### Crystals of space group P-3m1 that contain oxygen: band gaps

Values: band gaps of 10 crystals of space group P-3m1 that contain oxygen, obtained from HSE06 calculations run in VASP. All structures had been relaxed with PBEsol first. The mean atomic mass follows directly from the formula. Such calculations cannot tell whether each of these crystals can be made. Some exist only on paper.

```
crystal     band gap (eV)  mean atomic mass (u)
ScAl2GaO6           5.159                    26
Li2ScRhO4           2.938                    28
TiGeO4              4.906                    31
Li2InRhO4           2.029                    37
LaAlO3              3.418                    43
LuScGa2O6           4.545                    46
YbLaAl2O6           5.143                    46
BaSr2Zr3O9          4.829                    49
In2O3               2.137                    56
GdLuO3              5.657                    76
```

Sorting by mean atomic mass gives no clear order in band gap.